Here is what I got for 10 crystals that contain cobalt. The table lists their volume per atom, net spin moment per atom, density and formation energy, all calculated with revPBE in SIESTA.

| crystal | volume per atom (Å³) | net moment per atom (μB) | density (g/cm³) | formation energy (eV/atom) |
|---|---|---|---|---|
| VCo4Mo (C2/m) | 12.1 | 0.5 | 8.75 | 0.01 |
| CoNi3PdPt3 (P-4m2) | 13.6 | 0.7 | 14.15 | -0.06 |
| HfAl2Co3 (P6/mmm) | 13.9 | 0.2 | 8.13 | -0.34 |
| Co4Si3Ge (Pm) | 12.3 | 0.2 | 6.63 | -0.36 |
| CoNiSi (P6_3/mmc) | 11.0 | 0.1 | 7.35 | -0.41 |
| TiAlCoPt (Pmmm) | 14.4 | 0.3 | 9.47 | -0.67 |
| BaCo2SbAsO8 (R3) | 14.8 | 0.5 | 5.01 | -1.28 |
| BaCo2AsPO8 (R3) | 13.3 | 0.5 | 4.70 | -1.63 |
| FeCoF4 (Cmmm) | 12.7 | 0.2 | 4.16 | -1.89 |
| Sr2MnCoO5 (P4/mmm) | 13.0 | 0.7 | 5.24 | -2.05 |

- The density ranges from 4.16 g/cm³ for FeCoF4 up to 14.15 g/cm³ for CoNi3PdPt3.
- I see a tendency for a higher formation energy to come with a higher density, with a few entries that don't follow it.
- It doesn't hold for every pair. For HfAl2Co3 I get a formation energy of -0.34 eV/atom and a density of 8.13 g/cm³, for TiAlCoPt a formation energy of -0.67 eV/atom and a density of 9.47 g/cm³, so HfAl2Co3 has the higher formation energy but its density is lower.
- Taking only the 3 crystals that contain oxygen, the average density is 4.98 g/cm³. The remaining crystals average 8.38 g/cm³.